The table gives the distance to the site's neighbours and change in volume per atom of 13 point defects in crystals that contain silicon, all of which I computed at the PBEsol level using SIESTA.

```
crystal    crystal structure                                                                defect  mean distance to neighbours (Å)  change in volume (%)
PtSi                    Pnma                                                                25% Pb                             2.90                12.510
Si2C3                   R-3m                                                               16.7% B                             1.97                 3.741
CoNi4Si10               Immm                                                                 5% In                             2.63                 2.359
ZnSiN2                  P3m1                   11.1% In, −0.75% biaxial strain in the (0001) plane                             2.15                 1.167
Si7Sn                    R3m                                                              3.57% Al                             2.47                 0.611
Hf3Si2                P4/mbm                                                              16.7% Zr                             2.76                 0.608
SiGe                   P-3m1  Ga-doped, −1.2% biaxial strain in the (0001) plane, cell of 32 atoms                             2.38                 0.503
BaSrSi4                 P2/m                                             K-doped, cell of 24 atoms                             3.23                 0.062
SiGe7                   P3m1                                                              14.3% Ga                             2.48                −0.010
Si2Ge3Sn7               P3m1                                                              4.76% Ga                             2.60                −1.533
SiC                     P3m1                                                                 20% P                             1.85                −1.586
BaSi2              CdI2 type                                                              11.1% Sc                             3.02                −3.105
SiC2N4                 Pn-3m                                            Ge-doped, cell of 56 atoms                             1.64                −7.089
```

I find the largest change in volume per atom for PtSi with 25% Pb and the smallest for Ge-doped SiC2N4, at 12.510 % and −7.089 % respectively. I find no clear relation between the change in volume per atom and the distance to the site's neighbours in this set.